For each of 15 films that contain oxygen, the table gives the electron affinity and minimum direct gap as calculated with PBEsol in Quantum ESPRESSO.

```
crystal          crystal structure                     film  electron affinity (eV)  minimum direct gap (eV)
La2SO6(001)                   C2/c                    7.9 Å                    0.99                      4.1
HfTiO4(100)                P-42_1m                    4.7 Å                    4.11                      3.7
ZrO2(001)                 I4_1/amd                   10.7 Å                    2.82                      3.3
CaMoO4(001)                 I4_1/a                   11.3 Å                    4.13                      3.3
SrTiO3(100)                 I4/mcm                    5.5 Å                    2.39                      3.2
Al4SiO8(001)                  C2/m                    7.4 Å                    4.15                      2.4
Pb2O3(010)                    Cmcm                    5.5 Å                    3.86                      2.1
Hf3Sn3S4O8(010)                  –    7 Å, S at the surface                    5.42                      1.5
Nb2SeCO2(100)                 P2_1                    5.4 Å                    4.23                      1.2
MgZnO2(11-20)                 R-3m                    7.5 Å                    3.77                      0.9
Ge3Se2O4(101)                    –   7 Å, Se at the surface                    4.62                      0.9
Ag8SO3(111)                      –   11 Å, S at the surface                    4.58                      0.6
In2O3(0001)                 P3_121                    9.8 Å                    6.37                      0.6
Ti5Se2O8(001)                    –  12 Å, Se at the surface                    5.74                      0.4
CoSbO4(110)                   Imma                    4.2 Å                    5.30                      0.4
```

The table shows a broad inverse relation between electron affinity and minimum direct gap: a larger electron affinity usually accompanies a smaller minimum direct gap. The trend does not hold for Al4SiO8(001) relative to MgZnO2(11-20): electron affinity 4.15 eV against 3.77 eV, minimum direct gap 2.4 eV against 0.9 eV. The crystal with the larger electron affinity thus has the larger minimum direct gap.